# Computed change in volume per atom and distance to the site's neighbours of point defects in crystals that contain phosphorus

Collected below are the change in volume per atom and distance to the site's neighbours of 11 point defects in crystals that contain phosphorus, obtained from PBEsol calculations carried out with VASP.

```
crystal,crystal structure,defect,change in volume (%),mean distance to neighbours (Å)
NbP,NiAs type,25% O,-8.002,2.35
Na4PBr,R-3m,"S-doped, cell of 24 atoms",-4.583,2.92
Al2InAsP2,P3m1,"O-doped, cell of 24 atoms",-3.420,2.22
Mn2P,P-62m,"S-doped, cell of 27 atoms",-0.475,2.25
Al2In4Sb5P,P3m1,"Se-doped, cell of 36 atoms",-0.475,2.70
GaInAsP,Cm,"S-doped, cell of 24 atoms",-0.194,2.56
Mo2As3P,Cm,"Si-doped, cell of 36 atoms",0.127,2.54
B7P2N5,R3m,3.57% Si,0.535,1.78
ZnSnP2,I-42d,"Bi-doped, cell of 32 atoms",1.224,2.68
Ga4As2PN,I-4,"Si-doped, cell of 32 atoms",4.108,2.35
Al3Ga3PN5,P1,20% S,10.629,2.36
```

Across these crystals, distance to the site's neighbours and change in volume per atom appear to vary independently of one another.